Data on point defects in crystals that contain gallium: substitution energy and distance to the site's neighbours

For 15 point defects in crystals that contain gallium, the substitution energy and distance to the site's neighbours given here were obtained from PET-OMAD-S calculations carried out with UPET 0.3.1.

\begin{tabular}{lrrrr}
\hline
crystal & crystal structure & defect & substitution energy (eV) & mean distance to neighbours (Å) \\
\hline
AlGa5N6 & P3m1 & C-doped, cell of 48 atoms & 3.19 & 1.925 \\
Al5GaP3N3 & Cm & Ge-doped, cell of 36 atoms & 2.48 & 1.972 \\
AlGa2As2N & Imm2 & Ge-doped, cell of 30 atoms & 1.02 & 2.374 \\
AlGaMo6 & Pm-3 & Zn-doped, cell of 32 atoms & 0.85 & 2.741 \\
GaInCuAgSe4 & I-4 & Tl-doped, cell of 32 atoms & 0.82 & 2.694 \\
GaInSb2 & R3m & Pb-doped, cell of 28 atoms & 0.70 & 2.884 \\
Ga2BP3 & Pm & Zn-doped, cell of 24 atoms & 0.66 & 2.271 \\
Al2GaBSb4 & P3m1 & Ge-doped, cell of 32 atoms & 0.60 & 2.639 \\
Al3Ga2InP6 & Pm & Si-doped, cell of 24 atoms & 0.55 & 2.294 \\
Al2GaInSbAs3 & Pm & Si-doped, cell of 32 atoms & 0.53 & 2.455 \\
Ti2GaN & P6\_3/mmc & Sn-doped, cell of 32 atoms & 0.25 & 2.899 \\
Ga3AgAs2Se2 & P-4m2 & Hg-doped, cell of 32 atoms & 0.18 & 2.658 \\
Ga2In3 & I4/mmm & Mg-doped, cell of 25 atoms & -0.19 & 3.259 \\
GaAlN2 & P3m1 & Si-doped, cell of 36 atoms & -1.33 & 1.782 \\
GaIn3N4 & P3m1 & Al-doped, cell of 32 atoms & -1.56 & 1.981 \\
\hline
\end{tabular}

The distance to the site's neighbours is largest for Mg-doped Ga2In3, at 3.259 Å, and smallest for Si-doped GaAlN2, at 1.782 Å. Across these entries, the substitution energy does not follow the distance to the site's neighbours in any recognizable way. For the 6 crystals that contain nitrogen, the mean distance to the site's neighbours comes to 2.155 Å, and for the others to 2.655 Å. Similar distances to the site's neighbours, 1.972 Å for Ge-doped Al5GaP3N3 and 1.981 Å for Al-doped GaIn3N4, go here with distinctly different substitution energies, 2.48 eV and −1.56 eV.